None of the numbers in this table were measured. They are the band gaps of 9 crystals of space group Cmmm that contain oxygen, computed with r2SCAN in VASP 6.6.1. The atomic positions and cell shapes come from an earlier relaxation with PBE, a different method from the one used for the values themselves. Only the mean atomic mass does not come from the calculations, since it is determined by the formula.

| crystal | band gap (eV) | mean atomic mass (u) |
|---|---|---|
| MoPbO4 | 0.495 | 61.2 |
| Hf3O8 | 0.000 | 60.3 |
| Ba2Cl2O | 3.300 | 72.3 |
| HfSn3O8 | 2.275 | 55.2 |
| NbSO | 0.000 | 47.0 |
| Ba2I2O | 3.086 | 108.9 |
| Ba2Br2O | 3.300 | 90.1 |
| Ba3Ti2SnO9 | 2.582 | 51.4 |
| NbRu3O8 | 0.000 | 43.7 |

If we separate the 4 crystals that contain barium from the rest, the mean band gap comes to 3.067 eV for that group and 0.554 eV for the others. There is a general tendency in the table for a higher mean atomic mass to go along with a larger band gap. Compare MoPbO4 and Ba3Ti2SnO9: the mean atomic mass is higher for MoPbO4 (61.2 u, against 51.4 u), while the band gap is smaller (0.495 eV, against 2.582 eV).